We calculated the Young's modulus, elastic constant C12 and elastic constant C11 of 18 crystals that contain magnesium with MACE-MPA-0 in MACE 0.3.16, and the results are listed below.

| crystal | Young's modulus (GPa) | C12 (GPa) | C11 (GPa) |
|---|---|---|---|
| MgTe (zinc blende) | 31 | 31.48 | 45.3 |
| MgZnGe2Sb4 (I-4) | 32 | 40.49 | 54.1 |
| BaSrMg4Bi4 (P-3m1) | 51 | 21.78 | 63.8 |
| Mg3Si2GeP6 (P31m) | 43 | 44.11 | 63.8 |
| MgSnPbTe3 (P3m1) | 54 | 24.08 | 64.0 |
| MgAg (CsCl type) | 62 | 51.25 | 70.6 |
| BaMg2Sb2 (P-3m1) | 58 | 25.62 | 71.7 |
| MgHg4S5 (I-4m2) | 42 | 27.63 | 76.7 |
| Mg4Bi2O (I4/mmm) | 67 | 21.50 | 76.8 |
| Y2Mg3As4 (P-43m) | 36 | 38.15 | 78.1 |
| LuMgHg2 (Heusler) | 66 | 47.51 | 79.0 |
| MgZn3TeS3 (P3m1) | 57 | 41.97 | 82.8 |
| Mg2CdAsP (P-4m2) | 66 | 32.60 | 98.2 |
| Lu4MgZnPd2 (R-3m) | 71 | 61.83 | 117.2 |
| MgZn2Se3 (P-3m1) | 90 | 45.49 | 117.8 |
| MgCu2SiO4 (P-3m1) | 138 | 82.95 | 197.2 |
| Mg2Zn5O7 (R3m) | 118 | 96.26 | 203.2 |
| Mg4SnO5 (R-3m) | 147 | 87.31 | 249.0 |

No crystal here goes above the Young's modulus of Mg4SnO5, which is 147 GPa, or below that of MgTe, which is 31 GPa. The elastic constant C11 and the Young's modulus mostly go up together in this table: a higher elastic constant C11 usually comes with a higher Young's modulus. Not all crystals follow this pattern. The elastic constant C11 is higher for Y2Mg3As4 (78.1 GPa) than for MgSnPbTe3 (64.0 GPa), whereas the Young's modulus of Y2Mg3As4 (36 GPa) is lower than that of MgSnPbTe3 (54 GPa). Taking the 4 crystals that contain oxygen on their own, their Young's modulus averages 118 GPa. For the remaining crystals the mean is 54 GPa.